# Data for crystals of space group Pm-3m that contain nitrogen: formation energy, density and lattice parameter a

Calculations with PBE in Quantum ESPRESSO were performed for 8 crystals of space group Pm-3m that contain nitrogen, and the resulting formation energy, density and lattice parameter a are collected in the table below.

```
crystal  formation energy (eV/atom)  density (g/cm³)  a (Å)
ZnIr3N                       0.4889            16.14  4.071
CdIr3N                       0.5455            16.42  4.143
HgIr3N                       0.7290            18.27  4.159
Ti4CN3                      -1.5567             5.25  4.266
GaCd3N                       0.4930             7.00  4.640
Ca3SbN                      -1.1073             3.69  4.867
LaY3N4                      -1.5492             6.06  5.020
Sr3SbN                      -0.9349             4.69  5.206
```

The smallest lattice parameter a is obtained for ZnIr3N, with 4.071 Å, and the largest for Sr3SbN, with 5.206 Å. For most entries, a higher density is accompanied by a smaller lattice parameter a. An exception is found in HgIr3N and ZnIr3N: HgIr3N has the higher density of the two (18.27 g/cm³ against 16.14 g/cm³), yet its lattice parameter a is larger than that of ZnIr3N (4.159 Å against 4.071 Å). The 3 crystals that contain iridium have a mean lattice parameter a of 4.124 Å, the others one of 4.800 Å.